# Calculated bulk modulus and density for crystals that contain antimony

For 12 crystals that contain antimony, the bulk modulus and density were calculated with PET-OMAD-S in UPET 0.3.1 and are given in the table.

| crystal | structure | bulk modulus (GPa) | density (g/cm³) |
|---|---|---|---|
| Al3SbAs3P | Pm | 53 | 4.2 |
| Ba3Pd6SbAs2P3 | Cm | 59 | 7.4 |
| AlInSbP | Cm | 57 | 4.6 |
| GaIn3Sb3N | Pmm2 | 56 | 6.1 |
| GaSb | NiAs type | 63 | 6.8 |
| AlIn3Sb2N2 | Pmm2 | 65 | 6.1 |
| Ga3In3Sb4As2 | Cm | 47 | 5.6 |
| AlIn3Sb2As2 | C2 | 50 | 5.3 |
| Ga2InSb3 | P3m1 | 45 | 5.6 |
| AlIn2BSb2As2 | Amm2 | 59 | 5.4 |
| AlGa2InSb2As2 | Cm | 53 | 5.2 |
| B6Sb | R-3m | 157 | 4.3 |

A density of 7.4 g/cm³ is calculated for Ba3Pd6SbAs2P3, the highest value in the table. The lowest, 4.2 g/cm³, belongs to Al3SbAs3P. Sorting by the bulk modulus does not bring the density into any recognisable order. The mean density is 5.1 g/cm³ for the 6 crystals that contain aluminium and 6.0 g/cm³ for all others in the table.